## Calculated density, band gap, volume per atom and formation energy of crystals that contain sulfur

The following table holds calculated density, band gap, volume per atom and formation energy for 10 crystals that contain sulfur. We run all calculations with PBE in the unnamed plane-wave code.

\begin{tabular}{lrrrrr}
\hline
crystal & structure & density (g/cm³) & band gap (eV) & volume per atom (Å³) & formation energy (eV/atom) \\
\hline
KInP2S7 & C2 & 2.4 & 1.984 & 27.387 & -0.5234 \\
Ca2Ti2SO5 & Amm2 & 3.3 & 1.919 & 14.361 & -2.8714 \\
MgZn3Sn2Se3S3 & P31m & 4.2 & 0.698 & 26.077 & -0.5934 \\
Zn4SeS3 & Amm2 & 4.3 & 1.614 & 20.981 & -0.7843 \\
Zr3HfS8 & P-4m2 & 4.7 & 0.865 & 20.761 & -1.3374 \\
AlInHgSe2S2 & C2 & 5.0 & 1.280 & 26.722 & -0.6116 \\
Sn2SeS & Imma & 5.5 & 0.000 & 26.372 & -0.4197 \\
Hf3SnTeSe2S5 & Cm & 5.9 & 0.000 & 25.674 & -1.0943 \\
Lu3ZrS4 & Pm-3m & 8.1 & 0.000 & 19.113 & -1.6994 \\
TaPbS2 & P6\_3/mmc & 8.4 & 0.000 & 22.311 & -0.8824 \\
\hline
\end{tabular}

Of all crystals in the table, Sn2SeS has the highest formation energy (−0.4197 eV/atom) and Ca2Ti2SO5 the lowest (−2.8714 eV/atom). Most crystals that have a larger volume per atom also show a higher formation energy. One departure is seen for Hf3SnTeSe2S5, whose volume per atom of 25.674 Å³ is larger than the 20.981 Å³ of Zn4SeS3, while its formation energy of −1.0943 eV/atom is lower than the −0.7843 eV/atom of Zn4SeS3. For the 5 crystals that contain selenium, the mean formation energy is −0.7007 eV/atom. For all others it is −1.4628 eV/atom. Band gaps calculated with PBE are usually smaller than measured ones. Calculations of this kind do not show whether all of these crystals can be made, and some of them exist only on paper.